Linear thermal expansion coefficient at 300 K, density of states near the Fermi level, entropy at 298 K and product of resistivity and mean free path of crystals with the rock-salt structure

The table below lists the linear thermal expansion coefficient at 300 K, density of states near the Fermi level, entropy at 298 K and product of resistivity and mean free path of 6 crystals with the rock-salt structure, as calculated with PBEsol in Quantum ESPRESSO 7.5.

| crystal | linear thermal expansion at 300 K (×10⁻⁶/K) | DOS within 0.2 eV of the Fermi level (states/eV per atom) | entropy at 298 K (J/(K·mol of atoms)) | resistivity × mean free path (×10⁻¹⁶ Ω m²) |
|---|---|---|---|---|
| SnSb | 17 | 0.440 | 48 | 8.915 |
| YAs | 10 | 0.117 | 34 | 55.119 |
| ScP | 9 | 0.132 | 23 | 34.964 |
| VC | 7 | 0.541 | 15 | 6.289 |
| HfB | 6 | 0.539 | 24 | 6.929 |
| HfC | 5 | 0.143 | 19 | 26.994 |

A higher entropy at 298 K is, for the most part, accompanied by a larger linear thermal expansion coefficient at 300 K. HfB departs from this trend. Its entropy at 298 K is higher than that of ScP (24 J/(K·mol of atoms) against 23 J/(K·mol of atoms)), yet its linear thermal expansion coefficient at 300 K is smaller (6 ×10⁻⁶/K against 9 ×10⁻⁶/K). The entropy at 298 K ranges from 15 J/(K·mol of atoms) for VC to 48 J/(K·mol of atoms) for SnSb.